# Table of effective electron mass, linear thermal expansion coefficient at 300 K and formation energy, crystals that contain lead

13 crystals that contain lead are listed below with their effective electron mass, linear thermal expansion coefficient at 300 K and formation energy. All values were calculated with PBEsol in VASP.

```
crystal           electron mass (mₑ)  linear thermal expansion at 300 K (×10⁻⁶/K)  formation energy (eV/atom)
Si2SnPbO8 (Cmmm)                 0.2                                            5                      -1.913
Cd3PbF8 (Pm-3m)                  2.0                                           20                      -2.208
Sr3PbF8 (Pm-3m)                  1.1                                           19                      -3.566
Ca3PbF8 (Pm-3m)                  1.1                                           20                      -3.549
MgPb2S3 (P-3m1)                  0.3                                           18                      -0.811
CaMo2PbO8 (I-4)                  2.0                                           14                      -2.249
Pb3Te2S (P-3m1)                  0.1                                           20                      -0.417
SrPb3F8 (Pm-3m)                  1.1                                           23                      -2.764
PbAs2O6 (P-31m)                  0.3                                            7                      -1.385
SrPb3S4 (Pm-3m)                  0.1                                           20                      -0.975
CaPb3Te4 (Pm-3m)                 0.1                                           18                      -0.683
Ge3PbO8 (Immm)                   0.1                                            9                      -1.485
SrPb3Te4 (Pm-3m)                 0.1                                           22                      -0.701
```

Sorting by the effective electron mass gives no recognizable order in the linear thermal expansion coefficient at 300 K. The mean linear thermal expansion coefficient at 300 K is 9 ×10⁻⁶/K among the 4 crystals that contain oxygen and 20 ×10⁻⁶/K among the others.